Net spin moment per atom, work function and surface energy of films with (10-11) faces from calculation

For 13 films with (10-11) faces, we calculated the net spin moment per atom, work function and surface energy with PBEsol, using VASP 6.6.1. The results are given below.

```
crystal          crystal structure    film  net moment per atom (μB)  work function (eV)  surface energy (J/m²)
Fe3Ni2(10-11)                 R-3m   9.9 Å                      1.87                 4.6                  2.678
Co6Ir(10-11)                   R-3   4.2 Å                      1.60                 4.4                  2.915
Fe2Ni3(10-11)                 R-3m   4.3 Å                      1.54                 4.7                  2.706
AlGaFe3(10-11)                R-3m   8.3 Å                      1.06                 4.4                  2.067
Co2Ni2Cu(10-11)               R-3m   4.2 Å                      0.97                 4.8                  2.627
CoRh(10-11)                   R-3m   9.0 Å                      0.95                 4.9                  2.505
FeNi2Pt2(10-11)               R-3m   9.1 Å                      0.89                 5.2                  2.243
Ni(10-11)                      hcp   3.7 Å                      0.70                 5.1                  2.403
Ni4Pd(10-11)                  R-3m   8.8 Å                      0.60                 4.9                  2.238
Ni2Pt(10-11)                 P-3m1  10.7 Å                      0.54                 5.2                  2.367
Mn2ZnO6(10-11)               P-31m  11.9 Å                      0.44                 6.4                  0.473
Ni3Au2(10-11)                 R-3m   7.0 Å                      0.36                 5.1                  1.496
CrB2(10-11)                 P6/mmm   3.9 Å                      0.24                 5.2                  2.086
```

Crystals with a larger work function tend to have a smaller net spin moment per atom. Compared with Ni3Au2(10-11), FeNi2Pt2(10-11) has a larger work function (5.2 eV against 5.1 eV) but a larger net spin moment per atom (0.89 μB against 0.36 μB), contrary to the trend.